The following table covers 12 crystals of three elements and gives their density of states near the Fermi level and mean nearest-neighbour distance as calculated with PBEsol in the unnamed code.

| crystal | structure | DOS within 0.2 eV of the Fermi level (states/eV per atom) | mean nearest-neighbour distance (Å) |
|---|---|---|---|
| TaWO4 | Cmmm | 0.44 | 1.99 |
| FeCoPt2 | R3m | 1.14 | 2.51 |
| MoSiGe | P4/nmm | 0.13 | 2.60 |
| LiTaF3 | P6_3/mmc | 0.90 | 1.87 |
| Hf4WC5 | R-3m | 0.20 | 2.26 |
| HfWSi | P3m1 | 0.48 | 2.55 |
| Ti2CdSi | Pmmm | 0.91 | 2.72 |
| BaAlGa | P-6m2 | 0.71 | 2.91 |
| BaHfZn2 | P4/mmm | 0.64 | 2.96 |
| Zr4NbN5 | R-3m | 0.36 | 2.25 |
| Ni6PdPt | Pmm2 | 1.82 | 2.49 |
| NbAl6W | P4/mmm | 0.45 | 2.70 |

Ni6PdPt has the highest density of states near the Fermi level in the table, at 1.82 states/eV per atom, and MoSiGe the lowest, at 0.13 states/eV per atom. In this set the density of states near the Fermi level does not follow the mean nearest-neighbour distance in any clear way. For the 4 crystals that contain tungsten, the density of states near the Fermi level averages 0.39 states/eV per atom. The rest average 0.83 states/eV per atom. FeCoPt2 and Ni6PdPt agree closely in mean nearest-neighbour distance at 2.51 Å and 2.49 Å, but their densities of states near the Fermi level of 1.14 states/eV per atom and 1.82 states/eV per atom are clearly apart.